Calculated product of resistivity and mean free path, Drude plasma energy and volume per atom of crystals that contain aluminium

This table holds the product of resistivity and mean free path, Drude plasma energy and volume per atom that I calculated for 6 crystals that contain aluminium. The calculations were done with PBEsol in GPAW.

```
crystal     structure  resistivity × mean free path (×10⁻¹⁶ Ω m²)  Drude plasma energy (eV)  volume per atom (Å³)
TiAl            P-3m1                                        11.0                       4.4                 16.42
AlAg            P-3m1                                        11.2                       6.7                 16.35
Al2CuAu          P3m1                                        10.7                       6.8                 15.27
Al3CuAg          P3m1                                        13.0                       6.0                 16.06
AlCoCu   half-Heusler                                        10.7                       4.1                 13.67
AlNi        CsCl type                                         7.3                       7.2                 11.78
```

Of all the crystals, TiAl has the largest volume per atom, at 16.42 Å³, and AlNi has the smallest, at 11.78 Å³. As a rule, the product of resistivity and mean free path is larger where the volume per atom is larger, though not in every case. This does not hold for TiAl and Al3CuAg. Although TiAl has the larger volume per atom (16.42 Å³ against 16.06 Å³), its product of resistivity and mean free path of 11.0 ×10⁻¹⁶ Ω m² is smaller than that of Al3CuAg, 13.0 ×10⁻¹⁶ Ω m².